## Density, mean nearest-neighbour distance and minimum direct gap across crystals that contain sulfur

We ran PBE+D4 in CP2K on 10 crystals that contain sulfur. What came out is the density, mean nearest-neighbour distance and minimum direct gap you see in the table. The mean atomic mass is here for reference. It's fixed by the formula, not computed.

\begin{tabular}{lrrrrr}
\hline
crystal & structure & density (g/cm³) & mean atomic mass (u) & mean nearest-neighbour distance (Å) & minimum direct gap (eV) \\
\hline
CaSO4 & F-43m & 1.444 & 22.69 & 1.61 & 5.09 \\
ZnS & R3m & 4.138 & 48.72 & 2.33 & 2.15 \\
Mg3ZnS4 & P-6m2 & 2.708 & 33.32 & 2.43 & 1.63 \\
La2Se2S & P-6m2 & 4.513 & 93.56 & 2.90 & 1.42 \\
CdZnS2 & P-4m2 & 4.490 & 60.48 & 2.40 & 1.40 \\
GaS & R-3m & 3.994 & 50.89 & 2.34 & 1.36 \\
Al4TeSeS2 & R3m & 3.268 & 47.33 & 2.44 & 1.13 \\
Cd3HgS4 & Pm & 5.367 & 83.26 & 2.55 & 0.65 \\
Ga4TeSeS2 & R3m & 4.761 & 68.70 & 2.44 & 0.31 \\
Cd3HgSe2S2 & P3m1 & 5.750 & 94.99 & 2.60 & 0.26 \\
\hline
\end{tabular}

Now compare the mean nearest-neighbour distance with the mean atomic mass. A larger mean nearest-neighbour distance mostly comes with a higher mean atomic mass. But look at Al4TeSeS2 and CdZnS2. Al4TeSeS2 has the larger mean nearest-neighbour distance, 2.44 Å against 2.40 Å. Yet its mean atomic mass is lower: 47.33 u against 60.48 u. For the mean nearest-neighbour distance, the two ends are La2Se2S at 2.90 Å and CaSO4 at 1.61 Å.